Table of ionisation energy, electron affinity, mean nearest-neighbour distance and band gap for films with (10-10) faces that contain arsenic

I ran PBEsol calculations in the unnamed code on 7 films with (10-10) faces that contain arsenic to get their ionisation energy, electron affinity, mean nearest-neighbour distance and band gap. The table gives the results.

| crystal | crystal structure | film | ionisation energy (eV) | electron affinity (eV) | mean nearest-neighbour distance (Å) | band gap (eV) |
|---|---|---|---|---|---|---|
| Zn6As3BrCl2(10-10) | P31m | 18.5 Å | 4.7 | 4.453 | 2.3645 | 0.2 |
| In6SbAs3P2(10-10) | P31m | 19.3 Å | 4.9 | 4.343 | 2.5864 | 0.5 |
| GaAs(10-10) | wurtzite | 13.8 Å | 4.9 | 4.024 | 2.4237 | 0.8 |
| In6SbAs2P3(10-10) | P31m | 6.4 Å | 5.2 | 4.346 | 2.5636 | 0.9 |
| Al2Ga2In2As3P3(10-10) | – | 7 Å, P at the surface | 5.3 | 4.177 | 2.3950 | 1.2 |
| AlAs(10-10) | wurtzite | 10.4 Å | 5.4 | 3.893 | 2.4201 | 1.5 |
| AlGaInAs3(10-10) | P6_3mc | 3.5 Å | 5.1 | 3.632 | 2.4406 | 1.5 |

The mean nearest-neighbour distance and the electron affinity appear unrelated here. In6SbAs3P2(10-10) has the largest mean nearest-neighbour distance in the table, 2.5864 Å, and Zn6As3BrCl2(10-10) the smallest, 2.3645 Å.